We compute the density of states near the Fermi level and Fermi velocity of 6 crystals of the WC type that contain molybdenum with LDA (VWN), using FLEUR, and collect the results in the table. Before these calculations, we relax the crystal structures with PBEsol. The formula alone fixes the mean atomic mass, so the calculations do not affect it.

\begin{tabular}{lrrr}
\hline
crystal & mean atomic mass (u) & DOS within 0.2 eV of the Fermi level (states/eV per atom) & mean Fermi velocity (×10⁵ m/s) \\
\hline
MoC & 54 & 0.2 & 5.664 \\
MoP & 63 & 0.4 & 6.291 \\
MoSb & 109 & 0.5 & 5.215 \\
AgMo & 102 & 0.7 & 5.995 \\
RuMo & 99 & 0.9 & 5.135 \\
NiMo & 77 & 1.0 & 4.454 \\
\hline
\end{tabular}

Of all entries, MoP has the highest Fermi velocity, at 6.291 ×10⁵ m/s, and NiMo has the lowest, at 4.454 ×10⁵ m/s. Crystals with a higher Fermi velocity mostly have a lower density of states near the Fermi level. One exception involves MoP and MoC. The Fermi velocity of MoP is higher (6.291 ×10⁵ m/s against 5.664 ×10⁵ m/s), but its density of states near the Fermi level is higher (0.4 states/eV per atom against 0.2 states/eV per atom).